**Computed lattice parameter a, Fermi velocity, maximum atomic spin moment and degree of spin polarisation near the Fermi level for crystals of the CsCl type**

This table covers 8 crystals of the CsCl type. The lattice parameter a, Fermi velocity, maximum atomic spin moment and degree of spin polarisation near the Fermi level shown for each were computed with PBE, and the runs were done in VASP.

```
crystal  a (Å)  mean Fermi velocity (×10⁵ m/s)  max. spin moment of an atom (μB)  degree of spin polarisation (%)
HfV      3.321                             3.0                             1.678                             28.5
DyZn     3.614                             0.8                             4.553                             79.7
SmCd     3.905                             0.9                             5.519                             84.3
DyBi     3.940                             1.0                             4.465                             83.7
TiIn     3.386                             2.4                             0.292                              5.7
ErZn     3.583                             1.3                             2.458                             72.6
GdZn     3.607                             3.3                             6.943                              9.9
MnFe     2.811                             3.0                             1.642                             50.6
```

Of all the crystals listed, DyBi has the largest lattice parameter a (3.940 Å) and MnFe the smallest (2.811 Å). As a rule, the lattice parameter a is larger where the maximum atomic spin moment is larger, with some exceptions. The trend does not hold for GdZn and DyBi. With 6.943 μB against 4.465 μB, GdZn has the larger maximum atomic spin moment, and still its lattice parameter a, at 3.607 Å, is smaller than that of DyBi, at 3.940 Å.